Calculated formation energy and volume per atom for crystals of space group P3m1

For 14 crystals of space group P3m1, the formation energy and volume per atom were calculated with MACE-MPA-0 using MACE. The results are collected in the following table. No calculation is involved in the mean atomic mass, which is fixed by the chemical formula.

```
crystal      formation energy (eV/atom)  mean atomic mass (u)  volume per atom (Å³)
Ge2C                               0.47                    52                  15.2
Al3In3Sb4N2                        0.09                    78                  25.6
ZnPbAsP                            0.03                    95                  26.3
ZnInNiBi                          -0.06                   112                  20.9
Hg4SeS3                           -0.15                   122                  28.1
HfSi7C8                           -0.17                    29                  11.3
ZnHg2Se3                          -0.35                   117                  28.4
CaGaSnH                           -0.41                    57                  20.3
TiCrAlC                           -0.47                    35                  12.4
Zn3HgS4                           -0.62                    66                  21.8
Zn2Cd4Se5S                        -0.65                    84                  27.3
MgZn8CdSe10                       -0.76                    72                  24.7
MgCu5O6                           -0.92                    37                  11.7
K2NaNb3O9                         -2.59                    35                  13.5
```

Crystals with a higher mean atomic mass tend to have a larger volume per atom as well, although the relation is not strict. The trend does not hold for all pairs. The mean atomic mass of ZnInNiBi is higher than that of Al3In3Sb4N2 (112 u against 78 u), but its volume per atom is smaller (20.9 Å³ against 25.6 Å³). Separating out the 3 crystals that contain carbon gives a mean volume per atom of 13.0 Å³ for this subset and 22.6 Å³ for the others.